# Results for point defects in crystals that contain cadmium: distance to the site's neighbours, maximum gap near the Fermi level and change in volume per atom

Below are calculated values for 12 point defects in crystals that contain cadmium. The table gives the distance to the site's neighbours, maximum gap near the Fermi level and change in volume per atom, computed with PBEsol in the unnamed code.

```
crystal	crystal structure	defect	mean distance to neighbours (Å)	max. gap near the Fermi level (eV)	change in volume (%)
CdF2	I4/mmm	6.25% O, −1.2% biaxial strain in the (001) plane	2.294	2.0	0.220
CdCN2	R-3m	12.5% Ga	2.142	1.6	-2.684
Zn3CdSeS3	Cm	8.33% P	2.379	1.1	0.040
CdSnO3	Pnma	25% Bi	2.201	0.8	4.016
MgZn6CdO8	Cm	F-doped, cell of 32 atoms	2.219	0.7	2.058
SrCd2AsP	P4mm	8.33% Ag	2.849	0.7	-0.885
Cd3Se2S	Cm	25% Br	2.842	0.6	4.646
CdSe	wurtzite	Zn-doped, cell of 36 atoms	2.467	0.6	-1.260
CdSiAs2	I-42d	10% Ga	2.522	0.5	-0.075
MnCd3Te4	Pmm2	Bi-doped, cell of 32 atoms	2.801	0.4	0.083
BeCdGe2As4	I-4	Ga-doped, cell of 40 atoms	2.465	0.4	-0.147
CdAg2SnSe2S2	Fmm2	Br-doped, cell of 32 atoms	2.862	0.3	2.180
```

Across these crystals, the change in volume per atom says little about the distance to the site's neighbours.